Below are the effective electron mass, elastic constant C11, Young's modulus and bulk modulus of 11 crystals of space group F-43m, all calculated with r2SCAN in VASP.

```json
[
  {"crystal": "SrTiGaIr", "electron mass (mₑ)": 0.941, "C11 (GPa)": 164.96, "Young's modulus (GPa)": 24.60, "bulk modulus (GPa)": 115},
  {"crystal": "GeSnO4", "electron mass (mₑ)": 0.317, "C11 (GPa)": 116.99, "Young's modulus (GPa)": 58.93, "bulk modulus (GPa)": 103},
  {"crystal": "TiGeO4", "electron mass (mₑ)": 4.053, "C11 (GPa)": 129.66, "Young's modulus (GPa)": 63.49, "bulk modulus (GPa)": 111},
  {"crystal": "SiGeO4", "electron mass (mₑ)": 0.498, "C11 (GPa)": 173.63, "Young's modulus (GPa)": 115.97, "bulk modulus (GPa)": 144},
  {"crystal": "CaMgFeH6", "electron mass (mₑ)": 0.977, "C11 (GPa)": 160.29, "Young's modulus (GPa)": 122.03, "bulk modulus (GPa)": 72},
  {"crystal": "Mg4HfSiO8", "electron mass (mₑ)": 0.394, "C11 (GPa)": 252.68, "Young's modulus (GPa)": 202.00, "bulk modulus (GPa)": 168},
  {"crystal": "SiCO4", "electron mass (mₑ)": 0.661, "C11 (GPa)": 253.46, "Young's modulus (GPa)": 203.78, "bulk modulus (GPa)": 192},
  {"crystal": "Mg4SiSnO8", "electron mass (mₑ)": 0.362, "C11 (GPa)": 259.80, "Young's modulus (GPa)": 226.67, "bulk modulus (GPa)": 169},
  {"crystal": "MgAl4CdO8", "electron mass (mₑ)": 0.366, "C11 (GPa)": 269.22, "Young's modulus (GPa)": 228.83, "bulk modulus (GPa)": 202},
  {"crystal": "HfMnIrGe", "electron mass (mₑ)": 0.384, "C11 (GPa)": 362.29, "Young's modulus (GPa)": 245.38, "bulk modulus (GPa)": 224},
  {"crystal": "TiMnIrGe", "electron mass (mₑ)": 0.556, "C11 (GPa)": 395.56, "Young's modulus (GPa)": 303.22, "bulk modulus (GPa)": 239}
]
```

TiMnIrGe has the highest Young's modulus in the table, at 303.22 GPa, and SrTiGaIr the lowest, at 24.60 GPa. Crystals with a higher Young's modulus mostly have a higher elastic constant C11 as well, though not in every case. Compare TiGeO4 with SrTiGaIr. The Young's modulus of TiGeO4 is higher (63.49 GPa against 24.60 GPa), and still its elastic constant C11 of 129.66 GPa is lower than that of SrTiGaIr, which is 164.96 GPa.